This data set lists the defect formation energy and maximum shift of a host atom of 14 point defects in crystals that contain tantalum, all calculated with PBEsol in VASP 6.6.1.

```
crystal     crystal structure                                                    defect  defect formation energy (eV)  max. shift of a host atom (Å)
TaNb5C6                   P-6                Nb vacancy (site 4 of 4), cell of 35 atoms                           6.5                           1.04
LiTa2AgO6                  R3                Ta vacancy (site 1 of 2), cell of 39 atoms                          12.8                           0.92
Sr2TaGaO6                I4/m                 O vacancy (4-fold site), cell of 29 atoms                           5.5                           0.51
TaMoCN                   P3m1                          N interstitial, cell of 33 atoms                           3.7                           0.44
TiTa3Nb2C3                 Cm       C vacancy (next to 1 Nb and 5 Ta), cell of 26 atoms                           2.9                           0.13
TaNiSi           half-Heusler                       Ni-on-Ta antisite, cell of 24 atoms                          −0.3                           0.12
TaAs2                    C2/m                              Ta vacancy, cell of 35 atoms                           2.4                           0.10
TaWMoN3                Pmn2_1  N vacancy (next to 2 Mo, 3 Ta and 1 W), cell of 23 atoms                           2.1                           0.09
Ti3TaAl8                   Cm                          H interstitial, cell of 25 atoms                           0.1                           0.07
TaB2                   P6/mmm                          H interstitial, cell of 25 atoms                           2.4                           0.06
Ta2Nb3CN4                  Cm                          H interstitial, cell of 31 atoms                           0.0                           0.06
TaNb3P4                    Cm                 P vacancy (site 1 of 4), cell of 23 atoms                           4.5                           0.04
TiTa2NbC4                 R3m         Ti-on-Ta antisite (site 2 of 2), cell of 32 atoms                          −0.9                           0.02
Ta4CN                   P-3m1                         C-on-N antisite, cell of 24 atoms                           0.8                           0.01
```

Of all entries, the Ta vacancy in LiTa2AgO6 has the highest defect formation energy, at 12.8 eV, while the Ti-on-Ta antisite in TiTa2NbC4 has the lowest defect formation energy, at −0.9 eV. As a rule, though not without exceptions, the crystals whose maximum shift of a host atom is larger are also those whose defect formation energy is higher. An example that runs the other way is the Ni-on-Ta antisite in TaNiSi, whose maximum shift of a host atom of 0.12 Å is larger than the 0.04 Å of the P vacancy in TaNb3P4, while its defect formation energy, −0.3 eV, is lower than the 4.5 eV found for the P vacancy in TaNb3P4.

The energies listed for the defects assume that the defects are neutral and that atoms are exchanged with the pure elements.